Below are the mean nearest-neighbour distances of 18 crystals of space group R3m. They were calculated, not measured. The method was PW91, and the program was SIESTA. The mean atomic mass was taken from the formula. The calculations do not affect it.

```json
[
  {"crystal": "MgHg4Te2Se3", "mean nearest-neighbour distance (Å)": 2.74, "mean atomic mass (u)": 132},
  {"crystal": "CdHgSeS", "mean nearest-neighbour distance (Å)": 2.58, "mean atomic mass (u)": 106},
  {"crystal": "Cd4HgSe5", "mean nearest-neighbour distance (Å)": 2.69, "mean atomic mass (u)": 105},
  {"crystal": "In7Sb4P3", "mean nearest-neighbour distance (Å)": 2.71, "mean atomic mass (u)": 99},
  {"crystal": "MgCdTe2", "mean nearest-neighbour distance (Å)": 2.84, "mean atomic mass (u)": 98},
  {"crystal": "Ga3In2Sb4P", "mean nearest-neighbour distance (Å)": 2.66, "mean atomic mass (u)": 96},
  {"crystal": "ZnCdSe2", "mean nearest-neighbour distance (Å)": 2.55, "mean atomic mass (u)": 84},
  {"crystal": "Zr2Hf3C2N3", "mean nearest-neighbour distance (Å)": 2.29, "mean atomic mass (u)": 78},
  {"crystal": "GaInAsN", "mean nearest-neighbour distance (Å)": 2.29, "mean atomic mass (u)": 68},
  {"crystal": "LaCuNCl", "mean nearest-neighbour distance (Å)": 2.07, "mean atomic mass (u)": 63},
  {"crystal": "Si2GeSn", "mean nearest-neighbour distance (Å)": 2.49, "mean atomic mass (u)": 62},
  {"crystal": "CdZnS2", "mean nearest-neighbour distance (Å)": 2.42, "mean atomic mass (u)": 60},
  {"crystal": "TiNbCN", "mean nearest-neighbour distance (Å)": 2.17, "mean atomic mass (u)": 42},
  {"crystal": "GaCuO2", "mean nearest-neighbour distance (Å)": 1.93, "mean atomic mass (u)": 41},
  {"crystal": "Ti4MoCN4", "mean nearest-neighbour distance (Å)": 2.12, "mean atomic mass (u)": 36},
  {"crystal": "Mg5SeS4", "mean nearest-neighbour distance (Å)": 2.49, "mean atomic mass (u)": 33},
  {"crystal": "TiVCN", "mean nearest-neighbour distance (Å)": 2.09, "mean atomic mass (u)": 31},
  {"crystal": "B2AsN", "mean nearest-neighbour distance (Å)": 1.73, "mean atomic mass (u)": 28}
]
```

In most pairs of crystals, the one with the larger mean nearest-neighbour distance also has the higher mean atomic mass. Mg5SeS4 does not fit this pattern when set beside LaCuNCl. Its mean nearest-neighbour distance is larger, 2.49 Å against 2.07 Å. Its mean atomic mass is lower, 33 u against 63 u. MgCdTe2 has the largest mean nearest-neighbour distance of the table, 2.84 Å. B2AsN has the smallest, 1.73 Å.